This section reports the formation energy, minimum direct gap, volume per atom and effective electron mass of 6 crystals that contain gallium. The values were computed at the PW91 level using VASP 6.6.1.

```
crystal,structure,formation energy (eV/atom),minimum direct gap (eV),volume per atom (Å³),electron mass (mₑ)
Sc2AlGaO6,P-6m2,-3.0686,3.2,10.977,0.552
Sc2GaInO6,R3,-2.6532,3.1,11.794,0.429
AlGa2P2N,Imm2,-0.4537,0.4,17.117,0.105
Cs2Ga2SO3,R-3m,-1.5689,1.9,22.877,0.225
Ga2InAsP2,P3m1,-0.3209,0.4,23.648,0.039
SrLi3GaTe4,P-43m,-0.7564,0.7,32.087,0.271
```

A mean minimum direct gap of 2.7 eV is found for the 3 crystals that contain oxygen. The rest of the table gives a mean of 0.5 eV. Where the minimum direct gap is larger, the formation energy is mostly lower.